The table below lists the mean nearest-neighbour distance, ionisation energy, electron affinity and surface energy of 9 films with (110) faces, all calculated with PBEsol in GPAW.

```
crystal       crystal structure    film  mean nearest-neighbour distance (Å)  ionisation energy (eV)  electron affinity (eV)  surface energy (J/m²)
CsF(110)              rock salt  12.8 Å                                2.846                    5.17                    0.73                    0.3
CsBr(110)             CsCl type  15.0 Å                                3.643                    5.23                    1.27                    0.2
NaF(110)              rock salt   6.6 Å                                2.237                    6.28                    1.33                    0.6
Cs2RbI3(110)             I4/mmm   7.5 Å                                3.675                    5.51                    1.54                    0.1
TiC(110)            zinc blende  11.6 Å                                1.994                    3.52                    3.41                    2.1
PbTe(110)             rock salt   4.6 Å                                3.006                    4.69                    3.66                    0.3
ZnS(110)            zinc blende  17.1 Å                                2.293                    6.04                    3.78                    0.5
GaAs(110)           zinc blende  16.3 Å                                2.453                    4.92                    4.09                    0.7
InN(110)            zinc blende   7.0 Å                                2.101                    5.36                    4.71                    1.5
```

TiC(110) has the smallest mean nearest-neighbour distance in the set, 1.994 Å, while that of Cs2RbI3(110) is the largest, at 3.675 Å. As a rule, though not without exceptions, the mean nearest-neighbour distance is smaller where the surface energy is higher. One pair that goes against it is GaAs(110) and NaF(110). Although GaAs(110) has the higher surface energy, 0.7 J/m² compared with 0.6 J/m², its mean nearest-neighbour distance of 2.453 Å is larger than the 2.237 Å of NaF(110).